### Computed work function and surface energy: films with (100) faces

Using GPAW 26.7.0 with PBEsol, we computed work function and surface energy for 10 films with (100) faces. The values follow.

| crystal | crystal structure | film | work function (eV) | surface energy (J/m²) |
|---|---|---|---|---|
| TiSiGe(100) | C2/c | 8.5 Å | 4.27 | 1.80 |
| Ni2SiGe(100) | Pmn2_1 | 5.0 Å | 4.63 | 1.87 |
| HfSi2(100) | Fddd | 3.8 Å | 3.75 | 2.06 |
| InAu3(100) | Pmmn | 9.4 Å | 4.93 | 0.85 |
| TiPtGe2(100) | Pmn2_1 | 5.5 Å | 4.52 | 1.60 |
| BaNiAgP2(100) | I-4m2 | 4.1 Å | 4.40 | 0.68 |
| TaNb3O8(100) | Cmmm | 3.5 Å | 5.66 | 1.45 |
| NiAs2(100) | Pnnm | 4.7 Å | 4.81 | 1.60 |
| BaSrRuO4(100) | I4mm | 3.9 Å | 2.63 | 0.86 |
| Ti2SiGe(100) | C2/m | 4.3 Å | 3.72 | 1.13 |

Across these crystals, the work function says little about the surface energy. Of all entries, TaNb3O8(100) has the largest work function, at 5.66 eV, and BaSrRuO4(100) the smallest, at 2.63 eV.